## Band gaps in a set of crystals of two elements

The following table gives the band gaps for 7 crystals of two elements. The values are results of rSCAN calculations run in GPAW. Prior to these calculations, the structures had been relaxed with r2SCAN. Unlike the other columns, the mean atomic mass is derived from the formula alone and not from the calculations.

\begin{tabular}{lrrr}
\hline
crystal & structure & mean atomic mass (u) & band gap (eV) \\
\hline
PdPt3 & Cmmm & 173 & 0.00 \\
NbPt & R-3m & 144 & 0.00 \\
WB2 & P6/mmm & 68 & 0.00 \\
GaP & zinc blende & 50 & 1.88 \\
FeSi & P2\_13 & 42 & 0.32 \\
Si3Ge & P-4m2 & 39 & 0.56 \\
TiO2 & P6\_222 & 27 & 3.87 \\
\hline
\end{tabular}

In general, the mean atomic mass is lower where the band gap is larger. Against this tendency, GaP has a larger band gap than FeSi (1.88 eV and 0.32 eV) but a higher mean atomic mass (50 u and 42 u).